# Band gaps of crystals that contain mercury

We calculated the band gaps of 15 crystals that contain mercury with PBEsol+U, using VASP, and list them in the table. The calculations use crystal structures that had already been relaxed with another method, PBEsol. The mean atomic mass needs no calculation of the crystal, since it follows from the formula alone.

| crystal | structure | mean atomic mass (u) | band gap (eV) |
|---|---|---|---|
| Hg4Te2SeS | Amm2 | 146.07 | 0.00 |
| Hg7Se2S5 | I-4m2 | 123.03 | 0.00 |
| MgZnHgTe3 | Imm2 | 112.18 | 0.73 |
| Zn2Hg2TeSe3 | Pm | 112.06 | 0.00 |
| CuHgPb2O4 | P4/mmm | 92.82 | 0.00 |
| FeHgPb2O4 | P4/mmm | 91.85 | 0.00 |
| CoHg3O4 | Pm | 90.59 | 0.00 |
| Zn5Hg2TeS6 | R3m | 74.86 | 0.00 |
| BaMg2Hg3O6 | C2/m | 73.64 | 2.04 |
| Mg2CdHg3O6 | C2/m | 71.57 | 1.37 |
| Mg2ZnHg3O6 | C2/m | 67.65 | 1.66 |
| Mg2CuHg3O6 | C2/m | 67.49 | 1.16 |
| Ga2HgS4 | I-4 | 66.90 | 1.56 |
| CaMg2Hg3O6 | C2/m | 65.54 | 2.09 |
| TiHgO3 | Imma | 59.29 | 1.27 |

Among the crystals, 6 contain magnesium. Their band gap averages 1.51 eV, while that of the others averages 0.31 eV. The band gap and the mean atomic mass largely run against each other: a larger band gap usually comes with a lower mean atomic mass. Not every pair fits, however. Compared with CoHg3O4, MgZnHgTe3 has the larger band gap, 0.73 eV against 0.00 eV, and still its mean atomic mass of 112.18 u is higher than the 90.59 u of CoHg3O4.